Sheets that contain sulfur: energy above the bulk, layer spacing, ionisation energy and minimum direct gap

The values in the table are not measured but calculated: energy above the bulk, layer spacing, ionisation energy and minimum direct gap for 6 sheets that contain sulfur, obtained with LDA in Quantum ESPRESSO.

<table>
<tr><th>crystal</th><th>form</th><th>energy above the bulk (J/m²)</th><th>layer spacing (Å)</th><th>ionisation energy (eV)</th><th>minimum direct gap (eV)</th></tr>
<tr><td>WS2</td><td>3 layers</td><td>0.20</td><td>6.070</td><td>5.36</td><td>1.917</td></tr>
<tr><td>PtS2</td><td>4 layers</td><td>0.34</td><td>4.553</td><td>5.34</td><td>0.948</td></tr>
<tr><td>SiS2</td><td>3 layers</td><td>0.15</td><td>5.729</td><td>6.51</td><td>1.856</td></tr>
<tr><td>ZrS2</td><td>5 layers</td><td>0.22</td><td>5.648</td><td>6.34</td><td>1.410</td></tr>
<tr><td>MoS2</td><td>3 layers</td><td>0.21</td><td>6.029</td><td>5.51</td><td>1.800</td></tr>
<tr><td>ZrSeS</td><td>2 layers</td><td>0.20</td><td>5.888</td><td>5.86</td><td>1.099</td></tr>
</table>

As a rule, the minimum direct gap and the layer spacing rise together here, although the rule need not hold for every pair. Not every pair follows this. Although SiS2 has a larger minimum direct gap than MoS2 (1.856 eV against 1.800 eV), its layer spacing is smaller (5.729 Å against 6.029 Å). Of the crystals in the table, WS2 has the largest layer spacing, 6.070 Å, and PtS2 the smallest, 4.553 Å.